This table lists the Young's modulus and band gap of 7 crystals of space group Pa-3, as calculated with PBE in GPAW. Typically, PBE underestimates band gaps relative to measurement.

\begin{tabular}{lrr}
\hline
crystal & Young's modulus (GPa) & band gap (eV) \\
\hline
RuS2 & 296 & 0.58 \\
RuSe2 & 230 & 0.26 \\
PdAs2 & 134 & 0.00 \\
AlAs & 105 & 0.31 \\
GaAs & 97 & 0.00 \\
ZnS2 & 89 & 1.39 \\
InAs & 65 & 0.00 \\
\hline
\end{tabular}

For this set of crystals, Young's modulus and band gap vary without any clear connection. Down the group, with all else equal, the Young's modulus falls step by step: AlAs 105 GPa, GaAs 97 GPa, InAs 65 GPa.